### A comparison of mean nearest-neighbour distance, electron affinity and surface energy among films with (110) faces

This section collects the mean nearest-neighbour distance, electron affinity and surface energy of 8 films with (110) faces. Every value was obtained from LDA calculations carried out in VASP 6.6.1.

```
crystal	crystal structure	film	mean nearest-neighbour distance (Å)	electron affinity (eV)	surface energy (J/m²)
MgO(110)	zinc blende	6.4 Å	1.893	2.96	1.6
ScAlN2(110)	P4/mmm	6.4 Å	2.049	2.55	1.3
LuYN2(110)	P4/mmm	9.5 Å	2.283	3.40	1.3
ZnSe(110)	zinc blende	11.8 Å	2.381	4.12	0.5
ZnTe(110)	zinc blende	10.6 Å	2.567	3.62	0.4
LuPtBi(110)	half-Heusler	9.2 Å	2.744	3.94	1.3
CdTe(110)	zinc blende	11.4 Å	2.749	4.12	0.4
CsCl(110)	CsCl type	16.8 Å	3.416	1.09	0.2
```

In these crystals, a larger mean nearest-neighbour distance generally goes along with a lower surface energy. Comparing LuPtBi(110) with ZnSe(110) shows a departure from the tendency: LuPtBi(110) has the larger mean nearest-neighbour distance (2.744 Å versus 2.381 Å) but the higher surface energy (1.3 J/m² versus 0.5 J/m²). Of the crystals listed, MgO(110) has the highest surface energy (1.6 J/m²), while the lowest surface energy belongs to CsCl(110) (0.2 J/m²).